Table of maximum zone-centre phonon frequency without LO shift, minimum optical phonon frequency, density and mean nearest-neighbour distance for crystals of space group I4/mmm

Using LDA in SIESTA 5.4.2, we calculate the maximum zone-centre phonon frequency without LO shift, minimum optical phonon frequency, density and mean nearest-neighbour distance for each of 9 crystals of space group I4/mmm. The table shows the values.

| crystal | max. phonon at Γ, no LO shift (cm⁻¹) | min. optical phonon at Γ (cm⁻¹) | density (g/cm³) | mean nearest-neighbour distance (Å) |
|---|---|---|---|---|
| SrAl4 | 387.63 | 60 | 3.07 | 2.7495 |
| Ba2ZrS4 | 390.14 | -59 | 4.42 | 2.6374 |
| CaSe2 | 233.96 | -33 | 4.58 | 2.6665 |
| CsBrF | 307.96 | 37 | 4.68 | 2.5307 |
| SrSe2 | 241.99 | 28 | 5.03 | 2.7064 |
| Ti2Ag | 302.13 | 137 | 7.03 | 2.7728 |
| HfCo2Si2 | 549.26 | 147 | 9.23 | 2.3257 |
| Zr2Au | 223.24 | 104 | 10.58 | 2.9222 |
| Au2SeO2 | 401.74 | -228 | 11.78 | 2.3494 |

Sorting the rows by maximum zone-centre phonon frequency without LO shift shows that the mean nearest-neighbour distance mostly drops along the way, so a higher maximum zone-centre phonon frequency without LO shift tends to mean a smaller mean nearest-neighbour distance. The tendency does not hold for SrAl4 and CaSe2. Although SrAl4 has the higher maximum zone-centre phonon frequency without LO shift of the two, 387.63 cm⁻¹ against 233.96 cm⁻¹, its mean nearest-neighbour distance of 2.7495 Å is larger than the 2.6665 Å of CaSe2. HfCo2Si2 gives the smallest mean nearest-neighbour distance we find in this table, 2.3257 Å, while Zr2Au gives the largest mean nearest-neighbour distance, 2.9222 Å. A minus sign in front of a phonon frequency in the table denotes an imaginary frequency, and an imaginary frequency means that the structure is not stable in this form.